### Calculated formation energy and volume per atom of crystals that contain germanium

The following table holds calculated formation energy and volume per atom for 11 crystals that contain germanium. The calculations used PBE+U and were run in VASP 6.6.1. Unlike the other columns, the mean atomic mass is taken from the formula, not from the calculations.

| crystal | formation energy (eV/atom) | volume per atom (Å³) | mean atomic mass (u) |
|---|---|---|---|
| LiEu2Ge2 (P4/mbm) | -0.49 | 27.3 | 91.22 |
| Eu2ZnGe3 (P-3m1) | -0.54 | 24.5 | 97.87 |
| EuDy2Ge4 (Cmcm) | -0.65 | 23.4 | 109.64 |
| FeAg2GeO4 (Pc) | -1.28 | 14.7 | 51.03 |
| Cr5Ag2Ge4O14 (P1) | -1.83 | 14.4 | 39.61 |
| GdNiCu8Ge2 (I4_1/amd) | -0.16 | 14.0 | 72.46 |
| MnCd2GeO5 (P4/nmm) | -1.79 | 13.8 | 48.04 |
| GdCo9Ge2 (I4_1/amd) | -0.15 | 12.8 | 69.41 |
| NaVGeO4 (Pnma) | -2.26 | 12.0 | 30.08 |
| MnFe3GeO7 (P6_3) | -1.76 | 11.6 | 33.92 |
| Li2MnGeO5 (P4/nmm) | -2.08 | 10.8 | 24.60 |

- With 27.3 Å³, LiEu2Ge2 has the largest volume per atom of all, while the volume per atom of Li2MnGeO5, 10.8 Å³, is the smallest in the table.
- The mean atomic mass and the volume per atom mostly rise together: crystals with a higher mean atomic mass usually show a larger volume per atom.
- GdCo9Ge2 and Cr5Ag2Ge4O14 go against this tendency: GdCo9Ge2 has the higher mean atomic mass of the two (69.41 u against 39.61 u), yet its volume per atom, 12.8 Å³, is smaller than that of Cr5Ag2Ge4O14, 14.4 Å³.
- A mean volume per atom of 25.1 Å³ is found for the 3 crystals that contain europium, compared with 13.0 Å³ for the rest.